## Volume per atom and band gap across crystals of space group C2/m that contain nitrogen

This entry collects the volume per atom and band gap of 8 crystals of space group C2/m that contain nitrogen. All values come from r2SCAN+rVV10 calculations run in the unnamed plane-wave code.

<table>
<tr><th>crystal</th><th>volume per atom (Å³)</th><th>band gap (eV)</th></tr>
<tr><td>ZrTi5N6</td><td>9.905</td><td>0.000</td></tr>
<tr><td>Zr8C3N5</td><td>12.373</td><td>0.000</td></tr>
<tr><td>Sc4BN5</td><td>10.387</td><td>0.509</td></tr>
<tr><td>Sc4AlN5</td><td>10.739</td><td>0.580</td></tr>
<tr><td>Y6AlN7</td><td>13.801</td><td>0.727</td></tr>
<tr><td>Sc4GaN5</td><td>10.951</td><td>0.789</td></tr>
<tr><td>Sc4InN5</td><td>11.557</td><td>1.089</td></tr>
<tr><td>AlGa6N7</td><td>9.166</td><td>1.581</td></tr>
</table>

- Within this table there is no discernible connection between the band gap and the volume per atom.
- A mean band gap of 0.963 eV is found for the 3 crystals that contain aluminium, compared with 0.477 eV for all other entries.
- Going down the group, the band gap rises without interruption, as the series Sc4BN5 0.509 eV, Sc4AlN5 0.580 eV, Sc4GaN5 0.789 eV, Sc4InN5 1.089 eV shows.